**Band gaps in a set of crystals that contain oxygen**

Using CP2K with LDA, we calculated the band gaps for 13 crystals that contain oxygen. The table shows what came out. The crystal structures had been relaxed with PBE before these calculations. The mean atomic mass in the table is not a result of the calculations. It follows directly from the formula.

```
crystal,mean atomic mass (u),band gap (eV)
Ca2VAsO6 (I4/m),30.20,0.000
Zr10Al6O (P-31m),64.13,0.000
CdO (P6_3mc),64.20,0.000
CrFeO3 (R3c),31.17,0.000
NiO (R-3m),37.35,0.558
TiO2 (I4_1/amd),26.62,1.929
Mg5ZnO6 (P-4m2),23.57,2.143
TiO2 (Pnma),26.62,2.792
Mg7ZnO8 (P2/m),22.72,3.342
KAlMo2O8 (P-3m1),32.16,3.810
ScHO2 (Pnma),19.49,4.509
Na2SO4 (Fddd),20.29,4.597
AlPO4 (P3_121),20.33,5.270
```

As a rule of thumb for this table, the mean atomic mass is lower in crystals whose band gap is larger. Not every pair fits. KAlMo2O8 has a band gap of 3.810 eV and TiO2 (I4_1/amd) one of 1.929 eV, so the band gap of KAlMo2O8 is larger, but the mean atomic mass of KAlMo2O8 is higher: 32.16 u, compared with 26.62 u for TiO2 (I4_1/amd).